# On the net spin moments per atom of crystals that contain vanadium

The net spin moments per atom of 11 crystals that contain vanadium were calculated with WC by means of GPAW. The values are reported in the table below. The structures used here had previously been relaxed with PBE. The column of mean atomic masses is derived from the formulae and does not depend on the calculations.

```
crystal,structure,mean atomic mass (u),net moment per atom (μB)
V4AlTe8,F-43m,96.3,0.50
VWO4,I-4m2,49.8,0.43
V4AlS8,F-43m,37.5,0.33
VMnP,P4/nmm,45.6,0.33
NbV2MoO8,Pmmm,34.9,0.30
TiVO4,Imm2,27.1,0.16
TiVO4,I-4m2,27.1,0.16
TiVO4,Cmcm,27.1,0.15
Hf2TiVO8,P2/m,48.6,0.08
Hf3VO8,Cm,59.5,0.08
HfTi2VO8,Cm,37.8,0.08
```

When the entries are compared, no systematic connection is found between the mean atomic mass and the net spin moment per atom.